## Elastic constant C13, mean nearest-neighbour distance and formation energy for a set of crystals that contain scandium

The table below lists 14 crystals that contain scandium with their elastic constant C13, mean nearest-neighbour distance and formation energy, all calculated with SevenNet-l3i5 in SevenNet.

```
crystal            C13 (GPa)  mean nearest-neighbour distance (Å)  formation energy (eV/atom)
Sc2ZnAl (P4/mmm)       77.70                               2.8897                       −0.45
ScAlGa2O6 (R3)        111.53                               1.9417                       −2.51
YSc2InN4 (I4/mmm)     122.31                               2.3062                       −1.28
ScVNi2 (P4/mmm)       153.14                               2.5726                       −0.30
YScInN3 (P3m1)        106.38                               2.3451                       −1.13
Sc4GaN5 (I4/mmm)      129.65                               2.1725                       −1.56
Sc6BiSb (P-6m2)        51.82                               3.1866                       −0.44
ScZnAu6 (P4/mmm)      117.53                               2.9227                       −0.35
Y2ScBN4 (I4/mmm)      112.06                               2.0254                       −0.72
ScBN2 (R3m)           103.60                               1.6931                       −0.79
YScAl2O6 (P-3m1)      142.61                               1.9345                       −3.22
ScAgO2 (R-3m)          81.56                               2.1091                       −2.28
Mg4ScNbO8 (I-4)        71.99                               1.9209                       −2.69
ScCuTe2 (P3m1)         42.70                               2.6660                       −0.78
```

As a rule of thumb for this table, the higher the formation energy, the larger the mean nearest-neighbour distance, although the trend is not strict. One exception is ScBN2 compared with ScAgO2: ScBN2 has the higher formation energy of the two (−0.79 eV/atom against −2.28 eV/atom), yet its mean nearest-neighbour distance is smaller (1.6931 Å against 2.1091 Å).

On average, the formation energy is −2.67 eV/atom for the 4 crystals that contain oxygen and −0.78 eV/atom for all others. The formation energy is highest for ScVNi2 (−0.30 eV/atom) and lowest for YScAl2O6 (−3.22 eV/atom).